**Net spin moments per atom of crystals that contain oxygen**

Calculated with PBEsol in FLEUR MaX-R8.1: net spin moments per atom of 18 crystals that contain oxygen. All crystals were relaxed with PBE first. Mean atomic mass is a property of the formula, not a result of these runs.

\begin{tabular}{lrrr}
\hline
crystal & structure & mean atomic mass (u) & net moment per atom (μB) \\
\hline
SrMn2O3 & Cmmm & 40.92 & 1.224 \\
CrNiO2 & P3m1 & 35.67 & 1.116 \\
DyBi2ClO4 & P4/mmm & 84.99 & 0.627 \\
DyBi2IO4 & P4/mmm & 96.42 & 0.625 \\
NaLiNi4O6 & P-3m1 & 30.06 & 0.499 \\
TaFePb2O6 & Fm-3m & 74.72 & 0.495 \\
Ba2MnMoO6 & Fm-3m & 52.15 & 0.454 \\
LiV2O4 & P2\_1/m & 24.69 & 0.428 \\
VO2 & fluorite & 27.65 & 0.333 \\
RuPbO3 & cubic perovskite & 71.25 & 0.325 \\
TaNbV2O8 & Immm & 41.98 & 0.324 \\
Sr2LaRuO6 & R-3 & 51.12 & 0.300 \\
VPbO3 & cubic perovskite & 61.23 & 0.070 \\
HfTi2NbO8 & C2/m & 41.26 & 0.066 \\
CaCu3Os4O12 & Im-3 & 59.18 & 0.001 \\
LaYCr2O6 & R3 & 42.78 & 0.000 \\
MnO & R-3m & 35.47 & 0.000 \\
MnNiO2 & P2/m & 36.41 & 0.000 \\
\hline
\end{tabular}

Here the mean atomic mass varies without a clear connection to the net spin moment per atom. Similar net spin moment per atom does not mean similar mean atomic mass. For NaLiNi4O6 and TaFePb2O6, the net spin moment per atom is 0.499 μB and 0.495 μB, the mean atomic mass 30.06 u and 74.72 u.